The numbers below are calculated, not measured: density and minimum optical phonon frequency for 10 crystals of space group P4/mmm, obtained with PBEsol in the unnamed plane-wave code.

| crystal | density (g/cm³) | min. optical phonon at Γ (cm⁻¹) |
|---|---|---|
| ZnCdO2 | 7.6 | -97 |
| NaTlSn2I6 | 4.5 | -79 |
| Al4GaIr5 | 14.1 | 56 |
| Ru3WSi2 | 11.6 | 83 |
| Al7In | 3.6 | 93 |
| Nb3Al5 | 5.3 | 124 |
| TaAl2Cu | 8.5 | 129 |
| TiNbRu2 | 9.6 | 142 |
| Al2CoIr | 10.3 | 160 |
| ZrWC2 | 11.0 | 168 |

In this table I can't see any clear relation between minimum optical phonon frequency and density. If you sort by minimum optical phonon frequency, ZrWC2 comes out on top with 168 cm⁻¹ and ZnCdO2 at the bottom with -97 cm⁻¹. Keep in mind that a negative value among these phonon frequencies marks an imaginary frequency. When one shows up, the structure is not stable in this form.